### Point defects in crystals that contain aluminium: defect formation energy, maximum atomic spin moment and maximum shift of a host atom

The following table collects calculated values of the defect formation energy, maximum atomic spin moment and maximum shift of a host atom for 10 point defects in crystals that contain aluminium. Each value was obtained with PBEsol, as implemented in VASP.

| crystal | crystal structure | defect | defect formation energy (eV) | max. spin moment of an atom (μB) | max. shift of a host atom (Å) |
|---|---|---|---|---|---|
| AlGaIn2N4 | I-4 | In vacancy (site 1 of 2), +1.5% biaxial strain in the (001) plane, cell of 31 atoms | 5.689 | 0.165 | 0.35 |
| Al4Co2NiIr | Pmm2 | Al vacancy (next to 2 Co, 4 Ir and 2 Ni), cell of 31 atoms | 2.589 | 0.221 | 0.05 |
| Li3Al2GaO6 | C2/m | Li-on-Al antisite, cell of 36 atoms | 6.911 | 0.223 | 0.14 |
| AlCuO2 | P6_3/mmc | Al vacancy, cell of 31 atoms | 9.690 | 0.240 | 0.14 |
| LaYAl2O6 | R32 | Al vacancy, cell of 39 atoms | 12.274 | 0.328 | 0.57 |
| Al4CoNiRh2 | P4/mmm | Al-on-Co antisite, cell of 32 atoms | 1.491 | 0.328 | 0.11 |
| AlHO2 | Pmn2_1 | H interstitial, cell of 33 atoms | 3.904 | 0.350 | 0.11 |
| AlGa2N3 | P3m1 | Ga vacancy (site 2 of 4), cell of 47 atoms | 7.503 | 0.464 | 0.24 |
| Al2SiO5 | Pnma | Al vacancy (4-fold site), cell of 31 atoms | 12.980 | 0.639 | 0.29 |
| AlCo | R-3m | Co-on-Al antisite, cell of 32 atoms | 0.077 | 1.108 | 0.08 |

The defect formation energy ranges from 0.077 eV for the Co-on-Al antisite in AlCo to 12.980 eV for the Al vacancy in Al2SiO5. Where the maximum shift of a host atom is larger, the defect formation energy is mostly higher too. The tendency does not hold for the In vacancy in AlGaIn2N4 and the Al vacancy in AlCuO2. Of the two, the In vacancy in AlGaIn2N4 has the larger maximum shift of a host atom, at 0.35 Å compared with 0.14 Å. Its defect formation energy, however, is lower: 5.689 eV compared with 9.690 eV. The 3 crystals that contain cobalt have a mean defect formation energy of 1.386 eV. For the others, the mean is 8.422 eV. The defects carry no charge. Their energies are for exchange of atoms with the pure elements.